Films that contain aluminium and their calculated mean nearest-neighbour distance, minimum direct gap and surface energy

Let's start with the table. It holds the mean nearest-neighbour distance, minimum direct gap and surface energy of 13 films that contain aluminium, all computed with PBE in GPAW 26.7.0.

| crystal | crystal structure | film | mean nearest-neighbour distance (Å) | minimum direct gap (eV) | surface energy (J/m²) |
|---|---|---|---|---|---|
| YAl3N4(010) | Cm | 8.2 Å | 1.9033 | 1.96 | 1.186 |
| AlPO4(001) | P2_1 | 9.0 Å | 1.5780 | 3.89 | 0.892 |
| AlGa2Sb3(100) | I-4m2 | 4.4 Å | 2.6387 | 1.02 | 0.392 |
| AlN(10-10) | P6_3/mmc | 11.5 Å | 1.9019 | 1.76 | 1.839 |
| Al2O3(001) | C2/m | 5.5 Å | 1.7685 | 2.95 | 0.929 |
| AlInSbAs(11-20) | R3m | 6.6 Å | 2.5691 | 0.56 | 0.524 |
| AlIn2Sb3(100) | I-4m2 | 6.9 Å | 2.7816 | 0.64 | 0.432 |
| CaLaAlO4(100) | I4mm | 5.6 Å | 2.0260 | 2.06 | 1.296 |
| Al2InP2N(11-20) | P3m1 | 3.7 Å | 2.1266 | 2.18 | 0.222 |
| Al3AsP2(010) | Imm2 | 11.7 Å | 2.3779 | 1.66 | 0.888 |
| AlGa2As3(11-20) | P3m1 | 8.1 Å | 2.4717 | 1.34 | 0.604 |
| AlAs(11-20) | wurtzite | 8.1 Å | 2.4472 | 1.74 | 0.630 |
| AlCuTe2(110) | I-42d | 10.8 Å | 2.5807 | 1.30 | 0.321 |

The minimum direct gap is largest for AlPO4(001) (3.89 eV) and smallest for AlInSbAs(11-20) (0.56 eV). Roughly speaking, the crystals with the larger mean nearest-neighbour distance are the ones with the smaller minimum direct gap, though there are exceptions. Al2InP2N(11-20) and AlN(10-10) go against the trend. Al2InP2N(11-20) has the larger mean nearest-neighbour distance of the two (2.1266 Å versus 1.9019 Å), but its minimum direct gap of 2.18 eV is larger than the 1.76 eV we get for AlN(10-10). The 3 crystals that contain oxygen have a mean minimum direct gap of 2.97 eV. For the rest, the mean is 1.42 eV.